# Crystals that contain oxygen: band gaps

Here you will find calculated values of the band gaps for 8 crystals that contain oxygen. The calculations were done with WC in FLEUR. Before these calculations, all structures were relaxed with a different method, PBE. Please keep in mind that the mean atomic mass follows from the formula alone and did not come out of the calculations.

| crystal | mean atomic mass (u) | band gap (eV) |
|---|---|---|
| TiO2 (rutile) | 27 | 1.82 |
| Mg2ZnO3 (C2/m) | 27 | 2.80 |
| LuGa3O6 (Cm) | 48 | 2.08 |
| MgZn2Cd3O6 (Cm) | 49 | 0.27 |
| Sr2AgO4 (I4/mmm) | 50 | 0.00 |
| LuNbO4 (P-4m2) | 55 | 1.39 |
| NbInPb2O6 (P4/mmm) | 72 | 1.05 |
| Ba2HfO4 (I4/mmm) | 74 | 3.37 |

In this table, the band gap and the mean atomic mass show no clear relation to each other. Ba2HfO4 has the largest band gap in this set, 3.37 eV, while Sr2AgO4 has the smallest, 0.00 eV.